**Crystals of space group R3m: formation energy and minimum direct gap**

The values of formation energy and minimum direct gap in this table are calculated, not measured. They come from PBEsol runs in VASP for 7 crystals of space group R3m.

| crystal | formation energy (eV/atom) | minimum direct gap (eV) |
|---|---|---|
| Pb7Se3S4 | -0.545 | 0.17 |
| Zn3HgTe4 | -0.318 | 0.35 |
| ScInCd3O6 | -1.685 | 0.53 |
| Zn3Sn2O5 | -1.258 | 0.68 |
| KSe3I | -0.321 | 0.97 |
| Cd3PbSe4 | -0.472 | 1.04 |
| BaSrPI | -1.507 | 1.32 |

Knowing the formation energy of a crystal in this table says little about its minimum direct gap. Zn3HgTe4 and KSe3I match closely in formation energy (-0.318 eV/atom, -0.321 eV/atom). Their minimum direct gap values of 0.35 eV and 0.97 eV do not.